**Calculated density and volume per atom for crystals of two elements**

All values of density and volume per atom in this table come from optPBE-vdW calculations performed with VASP on 18 crystals of two elements.

| crystal | density (g/cm³) | volume per atom (Å³) |
|---|---|---|
| SiI3 (R-3) | 3.9 | 43.726 |
| Al3Ni2 (P-3m1) | 4.7 | 13.966 |
| ZnSe (P6_222) | 5.5 | 21.721 |
| ZrTi (WC type) | 5.6 | 20.506 |
| ZrTi (P-3m1) | 5.7 | 20.420 |
| GeO2 (C2/m) | 5.7 | 10.239 |
| SnO2 (C2/m) | 5.7 | 14.633 |
| Al3Pd2 (P-3m1) | 6.0 | 16.369 |
| Al3Ru2 (P-3m1) | 6.0 | 15.724 |
| PdSe2 (P2_1/c) | 6.3 | 23.411 |
| ZnO (CsCl type) | 6.9 | 9.835 |
| NiGe (Pnma) | 7.8 | 13.938 |
| MoGe2 (I4/mmm) | 8.6 | 15.598 |
| TaSi2 (Fddd) | 8.7 | 15.080 |
| TiPd2 (I4/mmm) | 9.2 | 15.686 |
| Pt3Sn (P6_3/mmc) | 17.1 | 17.043 |
| TaW (Fd-3m) | 17.7 | 17.112 |
| Au3Pt (P-6m2) | 18.5 | 17.618 |

With 43.726 Å³, SiI3 shows the largest volume per atom in the table, while the smallest volume per atom, 9.835 Å³, belongs to ZnO. No clear relation between the density and the volume per atom is apparent in this table. Mean atomic mass in u, divided by volume per atom in Å³ and multiplied by 1.6605, gives the density in g/cm³. Splitting the table into the 3 crystals that contain oxygen and the rest gives mean values of volume per atom of 11.569 Å³ and 19.195 Å³, respectively.